Crystals of two elements: Fermi velocity and net spin moment per atom

Calculated Fermi velocity and net spin moment per atom of 11 crystals of two elements (rSCAN, GPAW). All calculations used structures relaxed earlier with PBEsol. The mean atomic mass is not calculated but follows from the formula.

| crystal | mean Fermi velocity (×10⁵ m/s) | mean atomic mass (u) | net moment per atom (μB) |
|---|---|---|---|
| MnAu2 (I4/mmm) | 9.4 | 149.6 | 1.36 |
| CoPd (CsCl type) | 4.3 | 82.7 | 1.20 |
| FeNi3 (Cu3Au type) | 3.9 | 58.0 | 1.31 |
| CoPd (R-3m) | 3.9 | 82.7 | 1.13 |
| CoPd (WC type) | 3.8 | 82.7 | 1.16 |
| Co3W (Cu3Au type) | 3.4 | 90.2 | 0.25 |
| Ni2Pd (CdI2 type) | 3.1 | 74.6 | 0.62 |
| NiO (zinc blende) | 2.1 | 37.3 | 1.00 |
| CePt (CsCl type) | 2.0 | 167.6 | 0.50 |
| CePt (Cmcm) | 1.3 | 167.6 | 0.30 |
| CeGa2 (P6/mmm) | 1.1 | 93.2 | 0.20 |

The net spin moment per atom ranges from 0.20 μB for CeGa2 to 1.36 μB for MnAu2. Fermi velocity and net spin moment per atom tend to rise together. The trend does not hold for Co3W and NiO. Co3W has the higher Fermi velocity, 3.4 ×10⁵ m/s against 2.1 ×10⁵ m/s, but its net spin moment per atom is smaller, 0.25 μB against 1.00 μB. The 3 crystals that contain cerium have a mean net spin moment per atom of 0.33 μB, the others one of 1.00 μB.